The table below collects the calculated minimum direct gap, ionisation energy and electron affinity of 7 films with (11-20) faces, obtained with PBE+D3(BJ) in CP2K. Structural relaxation preceded these calculations and was done with r2SCAN.

```
crystal	crystal structure	film	minimum direct gap (eV)	ionisation energy (eV)	electron affinity (eV)
MgSe(11-20)	wurtzite	8.4 Å	2.90	6.3	3.361
Mg2Hg2SeS3(11-20)	R3m	4.2 Å	2.43	6.1	3.694
Cd3Hg2Se2S3(11-20)	R3m	8.6 Å	1.22	5.6	4.358
AlGa2AsP2(11-20)	P3m1	7.9 Å	1.53	5.4	4.182
Cd2Hg2Te3Se(11-20)	R3m	4.6 Å	1.76	5.3	3.493
AlGa4As5(11-20)	R3m	8.0 Å	1.43	4.9	3.814
Ga2SbAs(11-20)	P3m1	10.6 Å	0.81	4.8	3.981
```

Across the table, the ionisation energy is highest for MgSe(11-20) (6.3 eV) and lowest for Ga2SbAs(11-20) (4.8 eV). Broadly, the ionisation energy and the minimum direct gap move in the same direction: the higher the one, the larger the other, with some exceptions.

One exception is Cd3Hg2Se2S3(11-20): its ionisation energy is higher than that of Cd2Hg2Te3Se(11-20) (5.6 eV against 5.3 eV), yet its minimum direct gap, 1.22 eV, is smaller than that of Cd2Hg2Te3Se(11-20), 1.76 eV. Splitting the table, the 4 crystals that contain selenium average 5.8 eV in ionisation energy, and the rest 5.0 eV.